## Calculated substitution energy and distance to the site's neighbours for point defects in crystals that contain arsenic

The table below lists the substitution energy and distance to the site's neighbours of 6 point defects in crystals that contain arsenic, all calculated with rev-vdW-DF2 in CP2K 2026.2.

```
crystal      crystal structure                      defect  substitution energy (eV)  mean distance to neighbours (Å)
SrAl2InAs                 P3m1  Sb-doped, cell of 30 atoms                       0.4                            2.892
AlAs               zinc blende  Bi-doped, cell of 54 atoms                       1.6                            2.662
CdGeAs2                  I-42d  Te-doped, cell of 32 atoms                       0.1                            2.824
Al4BSbAs4                   Cm  Pb-doped, cell of 30 atoms                       2.0                            2.806
Al2AsP                   P-4m2  Ge-doped, cell of 32 atoms                       2.0                            2.457
Ca3Ag3SbAs2              P-62m  Au-doped, cell of 54 atoms                      -0.2                            3.194
```

A higher substitution energy usually goes with a smaller distance to the site's neighbours in this table. Sb-doped SrAl2InAs and Te-doped CdGeAs2 run counter to this tendency. Sb-doped SrAl2InAs has the higher substitution energy of the two, 0.4 eV against 0.1 eV, but a larger distance to the site's neighbours, 2.892 Å against 2.824 Å. The distances to the site's neighbours range from 2.457 Å for Ge-doped Al2AsP to 3.194 Å for Au-doped Ca3Ag3SbAs2.